Product of resistivity and mean free path and formation energy across crystals of space group I4/mmm that contain indium

The product of resistivity and mean free path and formation energy below were calculated for 14 crystals of space group I4/mmm that contain indium with PBEsol, using VASP.

| crystal | resistivity × mean free path (×10⁻¹⁶ Ω m²) | formation energy (eV/atom) |
|---|---|---|
| InCo2Ni | 7.6 | 0.1301 |
| Al3In | 5.3 | 0.1298 |
| AlIn3 | 6.6 | 0.1037 |
| InCuAg2 | 8.6 | 0.0052 |
| InAg3 | 8.8 | -0.0651 |
| InNi2Cu | 9.9 | -0.0995 |
| InCuAu2 | 8.2 | -0.1003 |
| Ti2InCu | 6.7 | -0.1250 |
| InAu3 | 10.4 | -0.1335 |
| Ti2In | 10.2 | -0.1755 |
| SrIn4 | 27.7 | -0.3040 |
| BaIn4 | 33.1 | -0.4025 |
| InCuPd2 | 10.9 | -0.4198 |
| InPd3 | 11.2 | -0.4599 |

The product of resistivity and mean free path ranges from 5.3 ×10⁻¹⁶ Ω m² for Al3In to 33.1 ×10⁻¹⁶ Ω m² for BaIn4. A larger product of resistivity and mean free path tends to go with a lower formation energy. InCuAg2 and Ti2InCu are an exception. With 8.6 ×10⁻¹⁶ Ω m² against 6.7 ×10⁻¹⁶ Ω m², InCuAg2 has the larger product of resistivity and mean free path, yet its formation energy of 0.0052 eV/atom is higher than the -0.1250 eV/atom of Ti2InCu.